For 8 crystals of space group P3m1, the table gives the densities of states near the Fermi level. These are calculated values, obtained with rVV10 in VASP 6.6.1. The atomic positions and cell shapes come from an earlier relaxation with PBE+D3(BJ). The mean atomic mass column is read off the formula of each crystal and was not calculated. Some of these crystals exist only on paper, and calculations like these do not show which of them can be made.

| crystal | mean atomic mass (u) | DOS within 0.2 eV of the Fermi level (states/eV per atom) |
|---|---|---|
| Ga2B2PN3 | 29.26 | 0.23 |
| In2B2PN3 | 40.53 | 0.28 |
| TiMo2SeS5 | 53.23 | 0.21 |
| VWSeS3 | 68.32 | 0.24 |
| NbWSeS3 | 75.32 | 0.47 |
| VMoTe2S2 | 77.70 | 0.29 |
| TaWSeS3 | 89.99 | 0.43 |
| VSnTe4 | 113.34 | 0.76 |

Crystals with a higher mean atomic mass mostly have a higher density of states near the Fermi level as well. TiMo2SeS5 and Ga2B2PN3 go against the tendency. Although the mean atomic mass of TiMo2SeS5 is higher (53.23 u versus 29.26 u), its density of states near the Fermi level is lower than that of Ga2B2PN3 (0.21 states/eV per atom versus 0.23 states/eV per atom).